The table below lists the mean nearest-neighbour distance and density of 10 crystals of space group R-3, calculated with PET-MAD-S 1.6 in UPET. Unlike the other columns, the mean atomic mass is not a result of the calculations but is obtained from the formula of each crystal.

```
crystal     mean nearest-neighbour distance (Å)  density (g/cm³)  mean atomic mass (u)
CaPdBr6                                   2.549             4.52                 78.24
La4Zr3O12                                 2.147             6.50                 53.75
CuSbC2O6                                  1.487             4.52                 30.53
NaTaO3                                    2.004             6.56                 50.39
La2O3                                     2.380             5.76                 65.16
NaMo6Se8                                  2.560             6.36                 82.03
VAuO3                                     1.879             8.06                 59.18
TlAsF6                                    1.899             5.36                 49.16
Li2MoGeSe6                                2.527             5.39                 65.63
WTeO6                                     1.902             6.96                 50.93
```

- The data suggest a general tendency: where the mean atomic mass is higher, the mean nearest-neighbour distance is usually larger too.
- An exception is VAuO3. Its mean atomic mass (59.18 u) is higher than that of NaTaO3 (50.39 u), yet its mean nearest-neighbour distance, 1.879 Å, is smaller than the 2.004 Å of NaTaO3.
- Of all entries, NaMo6Se8 has the largest mean nearest-neighbour distance and CuSbC2O6 the smallest mean nearest-neighbour distance, at 2.560 Å and 1.487 Å respectively.